### Results for crystals of space group Cmcm that contain oxygen: mean nearest-neighbour distance, effective hole mass and band gap

For 6 crystals of space group Cmcm that contain oxygen, the table gives the mean nearest-neighbour distance, effective hole mass and band gap, all calculated in VASP 6.6.1 at the LDA level.

```
crystal,mean nearest-neighbour distance (Å),hole mass (mₑ),band gap (eV)
Li4SiO4,1.76,2.64,5.60
LaPO4,1.75,1.71,4.18
BaBiClO2,2.48,2.51,3.25
VGaO4,1.74,1.69,3.15
VAlO4,1.73,1.82,3.12
La3NbO7,2.13,2.06,2.83
```

At 2.48 Å, the mean nearest-neighbour distance of BaBiClO2 is the largest mean nearest-neighbour distance here. The smallest mean nearest-neighbour distance is that of VAlO4, at 1.73 Å. The mean nearest-neighbour distance and the effective hole mass mostly move together, so a larger mean nearest-neighbour distance usually means a larger effective hole mass. Compare LaPO4 with VAlO4. Although the mean nearest-neighbour distance of LaPO4 is larger (1.75 Å against 1.73 Å), its effective hole mass is smaller, at 1.71 mₑ against 1.82 mₑ. Li4SiO4 and LaPO4 have nearly the same mean nearest-neighbour distance (1.76 Å and 1.75 Å), but clearly different values of effective hole mass: 2.64 mₑ and 1.71 mₑ.